Computed effective hole mass and band gap of crystals that contain gallium

Below are 13 crystals that contain gallium with their effective hole mass and band gap. All values are calculated: SCAN, run in VASP 6.6.1. The structures were relaxed beforehand with PBE.

| crystal | hole mass (mₑ) | band gap (eV) |
|---|---|---|
| Al2GaInO6 (Cm) | 4.9 | 2.463 |
| ScAlGaInO6 (Cm) | 1.9 | 3.056 |
| AlGaWO6 (P-42_1m) | 1.7 | 1.717 |
| YGaN2 (Pmc2_1) | 1.2 | 1.473 |
| ScAl2GaIn2N6 (Cm) | 1.0 | 1.771 |
| AlGaIn2S6 (R3) | 0.7 | 1.156 |
| Sc4GaIn2N7 (Imm2) | 0.6 | 1.514 |
| Y3Sc3GaN7 (R3m) | 0.5 | 0.677 |
| ScGa3In2N6 (Cm) | 0.5 | 1.260 |
| Al5GaIn6As2P10 (P1) | 0.2 | 1.458 |
| AlGa2In3AsP5 (P1) | 0.2 | 1.036 |
| Al3Ga4As7 (R3m) | 0.2 | 0.834 |
| Al3Ga3Sb2As4 (Cm) | 0.1 | 0.661 |

Al2GaInO6 has the largest effective hole mass in the table, 4.9 mₑ. Al3Ga3Sb2As4 has the smallest, 0.1 mₑ. Crystals with a larger band gap mostly have a larger effective hole mass too. One exception: Al5GaIn6As2P10 has a larger band gap than Y3Sc3GaN7, 1.458 eV against 0.677 eV, but its effective hole mass is smaller, 0.2 mₑ against 0.5 mₑ.